## The bulk modulus and lattice parameter a of crystals of space group Pmmm that contain nitrogen

Below are calculated values of the bulk modulus and lattice parameter a for 6 crystals of space group Pmmm that contain nitrogen. The method is PET-OMat-S, and the program is UPET 0.3.1.

```
crystal	bulk modulus (GPa)	a (Å)
Sc3GaN4	192	3.159
YScAlN3	184	3.176
Y2Sc3AlN6	178	3.253
Y3Sc4AlN8	175	3.281
Y3Sc4GaN8	172	3.300
Y3Sc4InN8	165	3.335
```

Ranking the crystals by bulk modulus gives exactly the opposite order to ranking them by lattice parameter a. Along Y3Sc4AlN8 175 GPa, Y3Sc4GaN8 172 GPa, Y3Sc4InN8 165 GPa, one element is replaced by the next one down its group. Each step lowers the bulk modulus. The bulk modulus is highest for Sc3GaN4, with 192 GPa. It is lowest for Y3Sc4InN8, with 165 GPa.